**A survey of distance to the site's neighbours, substitution energy, density of states near the Fermi level and change in volume per atom in indium-doped crystals that contain copper**

Listed below are 12 indium-doped crystals that contain copper together with their distance to the site's neighbours, substitution energy, density of states near the Fermi level and change in volume per atom, as calculated with PBEsol in the unnamed plane-wave code.

| crystal | crystal structure | defect | mean distance to neighbours (Å) | substitution energy (eV) | DOS within 0.4 eV of the Fermi level (states/eV per atom) | change in volume (%) |
|---|---|---|---|---|---|---|
| CaCu2O3 | Pmmn | In-doped, cell of 48 atoms | 2.2199 | 3.21 | 0.32 | -0.93 |
| CuAg5Sn2 | Pm | In-doped, cell of 32 atoms | 2.9061 | -0.16 | 0.26 | -0.31 |
| Cu5Au3Sn8 | P2/m | In-doped, cell of 32 atoms | 2.7742 | -0.01 | 0.34 | -0.25 |
| Cu2AgSn | Pmn2_1 | In-doped, cell of 32 atoms | 2.7965 | -0.03 | 0.27 | -0.25 |
| Cu3Sn | P6_3/mmc | In-doped, cell of 24 atoms | 2.7265 | 0.08 | 0.27 | -0.14 |
| Cu2GeS3 | Imm2 | In-doped, cell of 30 atoms | 2.4704 | -0.50 | 0.24 | 1.41 |
| AlCu | C2/m | In-doped, cell of 30 atoms | 2.7632 | 0.94 | 0.20 | 1.84 |
| Al3Cu | P4/mmm | In-doped, cell of 32 atoms | 2.9297 | 0.65 | 0.35 | 1.88 |
| Sr2Cu3O5 | Cmmm | In-doped, cell of 40 atoms | 2.0675 | -0.80 | 0.21 | 2.05 |
| Al5NiCu | R3m | In-doped, cell of 28 atoms | 2.8737 | 0.84 | 0.39 | 2.19 |
| CaCuO2 | P4/mmm | In-doped, cell of 32 atoms | 2.0361 | -0.37 | 0.15 | 3.03 |
| Ca2CuO3 | Immm | In-doped, cell of 30 atoms | 2.0491 | 0.63 | 0.17 | 3.40 |

Crystals with a higher density of states near the Fermi level mostly show a larger distance to the site's neighbours too, even if a few do not follow this pattern. Compare In-doped CaCu2O3 with In-doped CuAg5Sn2. Although In-doped CaCu2O3 has the higher density of states near the Fermi level (0.32 states/eV per atom versus 0.26 states/eV per atom), its distance to the site's neighbours of 2.2199 Å is smaller than that of In-doped CuAg5Sn2, which is 2.9061 Å. The density of states near the Fermi level spans a range from 0.15 states/eV per atom for In-doped CaCuO2 to 0.39 states/eV per atom for In-doped Al5NiCu.

All defects considered here are neutral. Their energies are given for atoms exchanged with the pure elements.